This table covers 7 crystals of space group Pa-3. For each crystal it gives the Young's modulus, Debye temperature and density. The values come from calculations with PBEsol, run in VASP 6.6.1.

| crystal | Young's modulus (GPa) | elastic Debye temperature (K) | density (g/cm³) |
|---|---|---|---|
| FeS2 | 356.70 | 756.2 | 5.27 |
| PbO2 | 157.27 | 342.3 | 10.21 |
| RhS2 | 155.60 | 418.1 | 6.11 |
| RhSe2 | 155.29 | 345.2 | 8.06 |
| RhTe2 | 147.46 | 299.4 | 8.95 |
| PtTe2 | 81.62 | 196.7 | 10.45 |
| PdTe2 | 76.96 | 213.5 | 8.45 |

Where the Young's modulus is higher, the Debye temperature is usually higher too. PbO2 and RhS2 form an exception. PbO2 has the higher Young's modulus of the two, with 157.27 GPa against 155.60 GPa. Its Debye temperature, however, is lower, with 342.3 K against 418.1 K.